**Survey of Young's modulus and Poisson's ratio across crystals of three elements**

This table reports calculated Young's modulus and Poisson's ratio for 11 crystals of three elements. All values come from EAM calculations performed in LAMMPS.

| crystal | Young's modulus (GPa) | Poisson's ratio |
|---|---|---|
| Ti2Al3Cu (Cm) | 86.1 | 0.311 |
| Fe2CoNi2 (I4mm) | 144.0 | 0.338 |
| Al8Co3Ni (Pm-3m) | 111.9 | 0.339 |
| CoCuAg2 (P4mm) | 109.7 | 0.353 |
| Fe2Co2Ni (R3m) | 128.7 | 0.353 |
| Fe2CoNi (R3m) | 122.3 | 0.354 |
| CoNi2Pt (Pmmm) | 166.8 | 0.358 |
| Co5Ni2Pt3 (P3m1) | 158.5 | 0.360 |
| Al12AgAu3 (Im-3m) | 67.1 | 0.377 |
| Fe2NiPt (Pmmm) | 118.5 | 0.382 |
| CuPtMo2 (Pmm2) | 57.1 | 0.426 |

Within this set, the Poisson's ratio offers no reliable guide to the Young's modulus. The highest Young's modulus in the table belongs to CoNi2Pt, with 166.8 GPa. At the other end of the range lies CuPtMo2, with 57.1 GPa.

With Poisson's ratio values of 0.354 and 0.358, Fe2CoNi and CoNi2Pt are almost indistinguishable in this respect, whereas their Young's modulus values, 122.3 GPa and 166.8 GPa, are clearly distinct. Averaged over the 7 crystals that contain nickel, the Young's modulus is 135.8 GPa. The remaining crystals average 80.0 GPa.